Here we look at 9 crystals of space group R-3m. Their degree of spin polarisation near the Fermi level and Fermi velocity, as listed below, are results of calculations with r2SCAN, performed in VASP 6.6.1. Before these calculations were made, the structures were relaxed with LDA.

```
crystal	degree of spin polarisation (%)	mean Fermi velocity (×10⁵ m/s)
Fe3Co	23.23	6.287
Fe3Rh	34.38	5.498
NiPt	48.88	5.460
FeW3	32.76	5.439
NbCrN2	25.63	4.755
NiPd	55.59	4.712
MnW3	48.55	4.606
Fe2CO	81.02	1.832
NaSmS2	100.00	1.111
```

There is a general tendency for the Fermi velocity to be lower where the degree of spin polarisation near the Fermi level is higher. The tendency does not hold for every pair. Compare Fe3Rh and NbCrN2: Fe3Rh has the higher degree of spin polarisation near the Fermi level (34.38 % against 25.63 %), while its Fermi velocity is higher (5.498 ×10⁵ m/s against 4.755 ×10⁵ m/s). Of the crystals in the table, NaSmS2 has the highest degree of spin polarisation near the Fermi level, 100.00 %, and Fe3Co has the lowest, 23.23 %.